Tabulated band gap, volume per atom and density of crystals of space group Cm that contain arsenic

For 14 crystals of space group Cm that contain arsenic, the band gap, volume per atom and density were calculated with r2SCAN in the unnamed code. The results are given in the following table. It should be kept in mind that the mean atomic mass follows from the composition and was not calculated.

```
crystal,mean atomic mass (u),band gap (eV),volume per atom (Å³),density (g/cm³)
Ga2In2Sb2AsP,90,0.0,28.0,5.325
Tl3AsSeS2,119,1.3,28.6,6.893
Al2GaAs2P,51,1.8,22.0,3.828
AlGaIn4As6,84,0.5,26.4,5.263
Ga6Sb4AsP,84,0.4,26.2,5.346
Ga2In2Sb3As,101,0.0,30.3,5.547
AlIn2BAs4,71,0.0,23.0,5.125
Y5ScAs3Te3,91,0.0,26.4,5.760
Al5In2Sb3AsP3,64,0.9,25.7,4.140
Cd2Sn2AsP3,79,0.0,26.3,4.966
In7Sb4As3,108,0.0,32.2,5.580
Al5In2Sb6As,84,1.0,29.9,4.644
Al5GaSb2As4,62,1.4,24.9,4.161
Ga3SbAsP,73,0.6,23.7,5.096
```

As a rule, though not without exceptions, the crystals with the higher mean atomic mass are also those with the higher density. This does not hold for Al5In2Sb6As and AlIn2BAs4. The mean atomic mass is 84 u for Al5In2Sb6As and 71 u for AlIn2BAs4, whereas the density is 4.644 g/cm³ for Al5In2Sb6As and 5.125 g/cm³ for AlIn2BAs4, so that the density of Al5In2Sb6As is lower. Al5In2Sb6As is less dense than AlIn2BAs4 although its atoms are heavier. The reason is that they take up more room, with a volume per atom of 29.9 Å³ against 23.0 Å³. The 6 crystals that contain aluminium have a mean density of 4.527 g/cm³, compared with 5.564 g/cm³ for the remaining crystals.

Calculations of this kind do not establish whether all of these crystals can be made, and some of them exist only on paper.